**Values of electron affinity, ionisation energy, band gap and mean nearest-neighbour distance in films with (110) faces that contain oxygen**

Below are 7 films with (110) faces that contain oxygen with their electron affinity, ionisation energy, band gap and mean nearest-neighbour distance, each calculated with PBE using CP2K 2026.2.

| crystal | crystal structure | film | electron affinity (eV) | ionisation energy (eV) | band gap (eV) | mean nearest-neighbour distance (Å) |
|---|---|---|---|---|---|---|
| SiGeO4(110) | I4_1md | 4.3 Å | 6.00 | 8.82 | 2.82 | 1.7562 |
| Ge6Sb2N4O3(110) | – | 9 Å, Sb at the surface | 4.33 | 4.77 | 0.44 | 1.9294 |
| MgCdO2(110) | P4/mmm | 4.6 Å | 3.90 | 4.33 | 0.42 | 2.1795 |
| HfO2(110) | P4_2/mnm | 10.4 Å | 4.10 | 7.01 | 2.91 | 2.0095 |
| TiO2(110) | I4_1/amd | 6.7 Å | 4.35 | 6.50 | 2.15 | 1.8558 |
| Ge2N2O(110) | – | 9 Å, N at the surface | 5.14 | 6.85 | 1.71 | 1.7879 |
| TaBiO4(110) | I4_1/amd | 7.9 Å | 4.52 | 7.47 | 2.95 | 1.9380 |

Crystals with a higher ionisation energy tend to have a larger band gap as well, though not in every case. Compared with HfO2(110), SiGeO4(110) has a higher ionisation energy (8.82 eV against 7.01 eV) and still a band gap that is smaller (2.82 eV against 2.91 eV). No crystal here exceeds SiGeO4(110) in ionisation energy (8.82 eV), and none falls below MgCdO2(110) (4.33 eV).